### Calculated values of band gaps for crystals of space group R3m that contain oxygen

Using ABINIT, PBE calculations were carried out for 13 crystals of space group R3m that contain oxygen. The table holds their calculated band gaps. The geometries came from an earlier relaxation with PBEsol. The mean atomic masses were derived from the formulas alone.

```json
[
  {"crystal": "ZrHfPb2O6", "band gap (eV)": 3.065, "mean atomic mass (u)": 78},
  {"crystal": "ZrSnPb2O6", "band gap (eV)": 3.014, "mean atomic mass (u)": 72},
  {"crystal": "BaMgSO", "band gap (eV)": 2.649, "mean atomic mass (u)": 52},
  {"crystal": "ScInCdO4", "band gap (eV)": 1.346, "mean atomic mass (u)": 48},
  {"crystal": "InGaZnO4", "band gap (eV)": 1.307, "mean atomic mass (u)": 45},
  {"crystal": "AlInO3", "band gap (eV)": 0.876, "mean atomic mass (u)": 38},
  {"crystal": "InNO3", "band gap (eV)": 2.138, "mean atomic mass (u)": 35},
  {"crystal": "ScZnGaO4", "band gap (eV)": 2.504, "mean atomic mass (u)": 35},
  {"crystal": "KBrO3", "band gap (eV)": 3.577, "mean atomic mass (u)": 33},
  {"crystal": "MgAlInO4", "band gap (eV)": 2.680, "mean atomic mass (u)": 33},
  {"crystal": "MgScGaO4", "band gap (eV)": 3.357, "mean atomic mass (u)": 29},
  {"crystal": "AlGaO3", "band gap (eV)": 2.771, "mean atomic mass (u)": 29},
  {"crystal": "MgSc2O4", "band gap (eV)": 2.968, "mean atomic mass (u)": 25}
]
```

Of all entries, KBrO3 gave the largest band gap (3.577 eV) and AlInO3 the smallest (0.876 eV). The band gap and the mean atomic mass showed no evident connection across these crystals. Averaged over the 5 crystals that contain indium, the band gap was 1.669 eV, against 2.988 eV for the rest.

These calculations did not show whether all of these crystals can be made, and some exist only on paper.